### Films with (010) faces that contain arsenic: mean nearest-neighbour distance and minimum direct gap

Calculations with PBEsol in the unnamed plane-wave code give the mean nearest-neighbour distance and minimum direct gap of the 8 films with (010) faces that contain arsenic shown in the table.

```
crystal,crystal structure,film,mean nearest-neighbour distance (Å),minimum direct gap (eV)
AlAsN2O(010),Cc,11.6 Å,1.73,2.188
AlGa4As4P(010),Cm,4.0 Å,2.36,1.782
Al3InAs4(010),Cm,8.2 Å,2.45,1.637
Al4GaAs5(010),Cm,8.0 Å,2.43,1.281
AlGa4InAs2P4(010),Cm,17.8 Å,2.38,1.139
AlGa4SbAs4(010),Cm,8.1 Å,2.46,0.863
GaIn3As4(010),Cm,6.3 Å,2.54,0.720
CdPbAsP(010),Cc,12.9 Å,2.57,0.234
```

Reading down the mean nearest-neighbour distance column, the largest value is that of CdPbAsP(010), 2.57 Å, and the smallest value is that of AlAsN2O(010), 1.73 Å. The mean nearest-neighbour distance and the minimum direct gap tend to run in opposite directions: where the mean nearest-neighbour distance is larger, the minimum direct gap is usually smaller. Compare Al3InAs4(010) and AlGa4InAs2P4(010): the mean nearest-neighbour distance is 2.45 Å for Al3InAs4(010) and 2.38 Å for AlGa4InAs2P4(010), so Al3InAs4(010) has the larger mean nearest-neighbour distance. Its minimum direct gap, however, is larger: 1.637 eV against 1.139 eV.